# Calculated gap between filled and empty levels and distance to the site's neighbours of antimony-doped crystals that contain arsenic

The table below gives the gap between filled and empty levels and distance to the site's neighbours of 16 antimony-doped crystals that contain arsenic, which I calculated with r2SCAN in the unnamed code.

| crystal | crystal structure | defect | gap between filled and empty levels (eV) | mean distance to neighbours (Å) |
|---|---|---|---|---|
| CdSnAs2 | I-42d | Sb-doped, cell of 32 atoms | 0.00 | 2.685 |
| CdGeAs2 | I-42d | Sb-doped, cell of 40 atoms | 0.00 | 2.663 |
| GaIn3As4 | R3m | Sb-doped, cell of 32 atoms | 0.00 | 2.706 |
| In2CuAsSe2 | I-4m2 | Sb-doped, cell of 30 atoms | 0.00 | 2.655 |
| Cu3AsS4 | Pmn2_1 | Sb-doped, cell of 32 atoms | 0.00 | 2.517 |
| In6As5P | P3m1 | Sb-doped, cell of 48 atoms | 0.11 | 2.763 |
| HfMoAs4 | Cm | Sb-doped, cell of 36 atoms | 0.16 | 2.908 |
| Al5GaAs3P2N | Cm | Sb-doped, cell of 36 atoms | 0.16 | 2.549 |
| Al2CuAsSe2 | I-4m2 | Sb-doped, cell of 30 atoms | 0.18 | 2.569 |
| In2AsP | Pmn2_1 | Sb-doped, cell of 32 atoms | 0.46 | 2.774 |
| OsAs2 | Pnnm | Sb-doped, cell of 24 atoms | 0.75 | 2.586 |
| Ga2In2AsP3 | Cmm2 | Sb-doped, cell of 32 atoms | 0.87 | 2.662 |
| GaAs | wurtzite | Sb-doped, cell of 48 atoms | 0.88 | 2.593 |
| Ga2AsP | P-4m2 | Sb-doped, cell of 32 atoms | 1.30 | 2.573 |
| Mg2Si2AsP3 | C2 | Sb-doped, cell of 32 atoms | 1.45 | 2.634 |
| Al5In2As4P3 | R3m | Sb-doped, cell of 42 atoms | 1.57 | 2.657 |

I see no clear relation between distance to the site's neighbours and gap between filled and empty levels in this table. Mean distance to the site's neighbours: 2.580 Å for the 3 crystals that contain copper, 2.673 Å for the rest.

The distance to the site's neighbours is largest for Sb-doped HfMoAs4 and smallest for Sb-doped Cu3AsS4. With distance to the site's neighbours values of 2.663 Å and 2.662 Å, Sb-doped CdGeAs2 and Sb-doped Ga2In2AsP3 are almost equal in this respect, yet their gap between filled and empty levels differs clearly: 0.00 eV against 0.87 eV.